**Table of ionisation energy and band gap for films that contain phosphorus**

For each of 11 films that contain phosphorus, the file records the ionisation energy and band gap as calculated with HSE06@PBE using GPAW. Structures were taken as relaxed with PBEsol prior to the calculations reported here.

| crystal | crystal structure | film | ionisation energy (eV) | band gap (eV) |
|---|---|---|---|---|
| Al3Sb2P(100) | Imm2 | 4.2 Å | 5.754 | 2.30 |
| GaInP2(11-20) | P3m1 | 8.0 Å | 5.822 | 2.33 |
| GaAlP2(11-20) | P3m1 | 7.7 Å | 6.155 | 2.51 |
| GaP(110) | zinc blende | 21.1 Å | 5.729 | 1.71 |
| Al2InP3(11-20) | P3m1 | 7.9 Å | 6.036 | 2.08 |
| AlGa4InAs2P4(010) | Cm | 17.8 Å | 5.551 | 1.42 |
| Al2GaAsP2(11-20) | P3m1 | 7.8 Å | 5.899 | 1.88 |
| AlGaIn2P4(010) | Cm | 6.0 Å | 5.979 | 1.78 |
| Zn2PI(11-20) | R3m | 4.0 Å | 6.445 | 3.51 |
| AlP(11-20) | wurtzite | 13.5 Å | 6.194 | 2.49 |
| Ga2AsP(11-20) | P3m1 | 5.9 Å | 5.836 | 1.52 |

The highest ionisation energy in the table belongs to Zn2PI(11-20) (6.445 eV), and the lowest to AlGa4InAs2P4(010) (5.551 eV). On the whole, band gap and ionisation energy rise together: where the band gap is larger, the ionisation energy tends to be higher as well. Al3Sb2P(100) and AlGaIn2P4(010) go against this tendency. The band gap of Al3Sb2P(100) is larger (2.30 eV compared with 1.78 eV), but its ionisation energy, at 5.754 eV, is lower than the 5.979 eV of AlGaIn2P4(010). The same holds for GaInP2(11-20) compared with Al2InP3(11-20): although the band gap of GaInP2(11-20) (2.33 eV) is larger than that of Al2InP3(11-20) (2.08 eV), the ionisation energy of GaInP2(11-20) is lower, at 5.822 eV against 6.036 eV. The 7 crystals that contain gallium have a mean ionisation energy of 5.853 eV. For the remaining entries the mean is 6.107 eV.